**Computed density and mean nearest-neighbour distance of crystals of space group R-3m**

Listed here are 10 crystals of space group R-3m with their density and mean nearest-neighbour distance. These are calculated values, obtained with MACE-MPA-0 in MACE, not measurements. The mean atomic mass listed here follows from the formula alone and is not an output of the calculations.

```
crystal     mean atomic mass (u)  density (g/cm³)  mean nearest-neighbour distance (Å)
Al6C3N2                       21            2.958                                1.916
CrPdO2                        48            6.573                                2.015
Mg5Zn2O7                      26            4.410                                2.129
Ba2TaSnO6                     67            7.234                                2.223
TiCo4W                        78           10.532                                2.464
Zn4CdAu2Ir                   120           12.479                                2.654
InAgS2                        72            5.822                                2.708
IrMo                         144           15.944                                2.761
CaZrAs2                       70            5.016                                2.813
CuSbTe2                      110            7.030                                2.901
```

As a rule, crystals with a higher mean atomic mass also have a larger mean nearest-neighbour distance, though the tendency is not strict. Zn4CdAu2Ir and CaZrAs2 show an exception. The mean atomic mass is higher for Zn4CdAu2Ir (120 u, against 70 u for CaZrAs2), yet the mean nearest-neighbour distance of Zn4CdAu2Ir is smaller: 2.654 Å against 2.813 Å. Another case that does not follow the tendency involves IrMo and CuSbTe2. With 144 u, the mean atomic mass of IrMo is higher than the 110 u of CuSbTe2, while the mean nearest-neighbour distance of IrMo is smaller, 2.761 Å against 2.901 Å. Of the crystals listed, CuSbTe2 has the largest mean nearest-neighbour distance, at 2.901 Å, and Al6C3N2 has the smallest mean nearest-neighbour distance, at 1.916 Å.